We calculated the estimated Vickers hardness, mean nearest-neighbour distance and Poisson's ratio of 9 crystals of space group P-43m that contain germanium. The calculations used LDA and were run in CP2K.

\begin{tabular}{lrrr}
\hline
crystal & estimated Vickers hardness (GPa) & mean nearest-neighbour distance (Å) & Poisson's ratio \\
\hline
Si7Ge & 10 & 2.340 & 0.2194 \\
Ge5C3 & 17 & 2.052 & 0.1906 \\
Si3Ge4Sn & 8 & 2.414 & 0.2163 \\
SiGe7 & 9 & 2.397 & 0.2025 \\
Ge7Sn & 7 & 2.457 & 0.2120 \\
SiGe4Sn3 & 6 & 2.486 & 0.2250 \\
Ge3Sn5 & 5 & 2.639 & 0.2374 \\
Si3Ge5 & 9 & 2.381 & 0.2070 \\
Ge7C & 9 & 2.196 & 0.2210 \\
\hline
\end{tabular}

At the top of the range in estimated Vickers hardness is Ge5C3, with 17 GPa. At the bottom is Ge3Sn5, with 5 GPa. As a tendency, the estimated Vickers hardness is lower in crystals whose mean nearest-neighbour distance is larger. An exception to the trend: Si7Ge has a larger mean nearest-neighbour distance than Ge7C (2.340 Å against 2.196 Å), but a higher estimated Vickers hardness (10 GPa against 9 GPa). The 4 crystals that contain tin have a mean estimated Vickers hardness of 6 GPa. The others have a mean of 11 GPa.